### Films with (10-10) faces: minimum direct gap and electron affinity

The table holds calculated minimum direct gap and electron affinity. It covers 6 films with (10-10) faces. The calculations used PBE+D3(BJ) in VASP 6.6.1. Before these calculations, the structures were relaxed with PBE.

```
crystal        crystal structure             film  minimum direct gap (eV)  electron affinity (eV)
ZnO(10-10)              wurtzite           11.4 Å                    0.903                     4.9
MgZnO2(10-10)               R-3m            5.3 Å                    1.022                     3.8
CdS(10-10)              wurtzite            7.3 Å                    1.618                     4.3
AlN(10-10)              P6_3/mmc            5.7 Å                    1.804                     3.3
AlAs(10-10)             wurtzite            3.5 Å                    2.378                     3.2
SiC(10-10)              wurtzite  5.4 Å, H-capped                    3.483                     1.6
```

The largest minimum direct gap belongs to SiC(10-10), at 3.483 eV. The smallest minimum direct gap belongs to ZnO(10-10), at 0.903 eV. The minimum direct gap and the electron affinity tend to move in opposite directions. A larger minimum direct gap usually comes with a smaller electron affinity. Compare CdS(10-10) and MgZnO2(10-10). The minimum direct gap of CdS(10-10) is larger: 1.618 eV against 1.022 eV. But its electron affinity is larger: 4.3 eV against 3.8 eV.